Table of formation energy, volume per atom and density for crystals of four elements

This table covers 16 crystals of four elements. The formation energy, volume per atom and density shown for each were calculated with PBEsol, with VASP as the code.

| crystal | structure | formation energy (eV/atom) | volume per atom (Å³) | density (g/cm³) |
|---|---|---|---|---|
| Na6HS2Cl | C2 | -0.9034 | 25.46 | 1.556 |
| Ba2Ag2BiSb | P-6m2 | -0.7299 | 31.13 | 7.300 |
| HfTiNb2Si8 | Amm2 | -0.5713 | 14.78 | 5.962 |
| Si3Ge5Sn3C | P3m1 | 0.2627 | 22.61 | 4.991 |
| Cd2SiSnAs4 | Ama2 | -0.0532 | 25.94 | 5.372 |
| Al3Ga2InN6 | P1 | -0.9398 | 11.52 | 5.038 |
| YTaW2Mo2 | Imm2 | 0.1013 | 18.00 | 12.752 |
| ZrV2W3Si3 | Amm2 | -0.3664 | 14.76 | 10.363 |
| Ti2WSi3Ge3 | C2 | -0.4649 | 14.39 | 7.460 |
| Ti3TaZn2Si2 | Cmcm | -0.4111 | 14.62 | 7.264 |
| SrYCo4C4 | F222 | -0.1252 | 11.22 | 6.814 |
| YGaIn4N6 | P-3m1 | -0.2116 | 12.35 | 7.867 |
| La3TiBi2O9 | Cmmm | -2.2709 | 14.90 | 7.627 |
| Ti2NbVSi8 | Amm2 | -0.5500 | 13.82 | 4.650 |
| YSc3Al2N6 | C2/m | -1.6574 | 10.93 | 4.581 |
| BaSrPb2O6 | P4/mmm | -1.7325 | 15.48 | 7.888 |

We see no clear link between the volume per atom and the formation energy for these crystals. With volumes per atom of 14.78 Å³ and 14.90 Å³, HfTiNb2Si8 and La3TiBi2O9 are almost level, but the formation energy separates them clearly: -0.5713 eV/atom against -2.2709 eV/atom.